For this exercise we take 13 crystals that contain phosphorus and tabulate their elastic constant C12, estimated Vickers hardness and elastic constant C44, values that were calculated with PBEsol using Quantum ESPRESSO.

```
crystal	C12 (GPa)	estimated Vickers hardness (GPa)	C44 (GPa)
AlB2SbP2 (I-4m2)	27.04	11.89	92
AlBP2 (P-4m2)	32.67	11.30	88
InB2P3 (I-4m2)	56.22	10.88	81
InBP2 (P-4m2)	39.48	8.39	69
Al3B2As3P2 (R3m)	48.74	8.04	44
GaP (wurtzite)	53.93	7.86	42
AlGa3P4 (P-4m2)	32.20	7.71	65
AlP (wurtzite)	61.01	6.69	36
Al5As3P2 (I-4m2)	32.54	6.34	54
InSiP (R3m)	46.57	5.91	32
Ga4SbAs2P (R3m)	44.74	5.65	35
In2AsP (I-42d)	48.41	4.39	39
In7As6P (R3m)	39.80	4.06	24
```

- Of all the crystals in the table, AlB2SbP2 has the highest elastic constant C44, 92 GPa, and In7As6P the lowest, 24 GPa.
- If we order the crystals by elastic constant C44, the estimated Vickers hardness mostly increases along the list, so a higher elastic constant C44 tends to come with a higher estimated Vickers hardness.
- A case that runs against it is AlGa3P4, whose elastic constant C44 of 65 GPa exceeds the 44 GPa of Al3B2As3P2, while its estimated Vickers hardness of 7.71 GPa is lower than the value for Al3B2As3P2, 8.04 GPa.
- For the 5 crystals that contain boron, the elastic constant C44 averages 75 GPa, whereas the remaining crystals have a mean of 41 GPa.